**Calculated values of substitution energy, distance to the site's neighbours and change in volume per atom for bromine-doped crystals**

The following table reports calculated substitution energy, distance to the site's neighbours and change in volume per atom for 9 bromine-doped crystals, obtained with PET-OMat-S+D3(BJ) in UPET.

```
crystal   crystal structure                                                                defect  substitution energy (eV)  mean distance to neighbours (Å)  change in volume (%)
ZrS2              CdI2 type                                            Br-doped, cell of 27 atoms                    -0.312                            2.806                  0.46
MgZnSe2                R-3m                                            Br-doped, cell of 52 atoms                    -0.709                            2.857                  0.44
AgI                wurtzite                                            Br-doped, cell of 36 atoms                    -0.094                            2.721                 -0.75
Ga4SeS3                P3m1  Br-doped, −2.4% biaxial strain in the (0001) plane, cell of 32 atoms                     0.127                            2.581                  0.24
Ga2SeS                P-6m2                                            Br-doped, cell of 32 atoms                     0.203                            2.622                  0.30
Sb2S3                  C2/m                                            Br-doped, cell of 30 atoms                    -0.118                            2.933                  2.96
CdTe                 P3_121                                            Br-doped, cell of 24 atoms                    -0.627                            3.016                 -4.15
Bi3SbTe6                R3m                                            Br-doped, cell of 30 atoms                    -0.726                            3.089                  0.07
Ge                  diamond                                            Br-doped, cell of 54 atoms                     1.570                            2.806                  1.70
```

With a substitution energy of 1.570 eV, Br-doped Ge stands at the upper end of the range, while Br-doped Bi3SbTe6, at -0.726 eV, marks the lower end. For the majority of entries, a crystal whose substitution energy is higher than that of another has a smaller distance to the site's neighbours. Comparing Br-doped Ge and Br-doped Ga4SeS3 shows a deviation from this behaviour, since Br-doped Ge combines a higher substitution energy (1.570 eV against 0.127 eV) with a distance to the site's neighbours that is larger (2.806 Å against 2.581 Å).

Defect energies are reported for neutral defects, taking the pure elements as the source and sink of exchanged atoms.